Calculated maximum shift of a host atom, outward shift of the neighbours and defect formation energy of point defects in crystals that contain arsenic

We calculated the maximum shift of a host atom, outward shift of the neighbours and defect formation energy of 14 point defects in crystals that contain arsenic. The calculations used PET-OMat-S and were run in UPET.

| crystal | crystal structure | defect | max. shift of a host atom (Å) | mean outward shift of neighbours (Å) | defect formation energy (eV) |
|---|---|---|---|---|---|
| CaFe2AsP | I4mm | P-on-As antisite, cell of 25 atoms | 0.046 | 0.0 | -0.80 |
| AlGa2As2P | Imm2 | Al-on-Ga antisite, cell of 30 atoms | 0.010 | 0.0 | -0.33 |
| GaInAs2 | P3m1 | In-on-Ga antisite, cell of 36 atoms | 0.131 | 0.1 | 0.10 |
| Al2InAsP2 | P3m1 | As-on-P antisite (next to 3 Al and 1 In), cell of 24 atoms | 0.084 | 0.1 | 0.15 |
| In3Sb2As | P3m1 | Sb-on-As antisite, cell of 24 atoms | 0.165 | 0.1 | 0.16 |
| SnAs | rock salt | Sn-on-As antisite, cell of 32 atoms | 0.075 | 0.1 | 0.53 |
| Al4In2As5N | P3m1 | In-on-Al antisite (site 2 of 4), cell of 36 atoms | 0.174 | 0.1 | 0.66 |
| GaIn2SbAs2 | P3m1 | Ga-on-Sb antisite (next to 3 Ga and 1 In), cell of 36 atoms | 0.269 | -0.2 | 1.09 |
| NaZnAs | P4/nmm | Zn vacancy, +2.25% biaxial strain in the (001) plane, cell of 23 atoms | 0.098 | 0.0 | 1.25 |
| AlInSbAs | Pmm2 | Sb-on-Al antisite, cell of 32 atoms | 0.367 | 0.2 | 1.48 |
| AlGaIn2As4 | R3m | Al-on-As antisite (next to 1 Ga and 3 In), cell of 32 atoms | 0.101 | 0.0 | 2.02 |
| Ga2AsP | R3m | Ga-on-As antisite, cell of 28 atoms | 0.058 | 0.0 | 2.04 |
| AlAs | zinc blende | Al-on-As antisite, cell of 54 atoms | 0.101 | 0.1 | 2.54 |
| Al2AsP | R3m | P-on-Al antisite (next to 1 As and 3 P), cell of 28 atoms | 0.077 | 0.1 | 2.85 |

The defect formation energy is highest for the P-on-Al antisite in Al2AsP (2.85 eV) and lowest for the P-on-As antisite in CaFe2AsP (-0.80 eV). Here the defect formation energy and the maximum shift of a host atom seem unrelated. Neither tracks the other in a clear way.

Each defect is neutral. Its energy is given for atoms exchanged with the pure elements.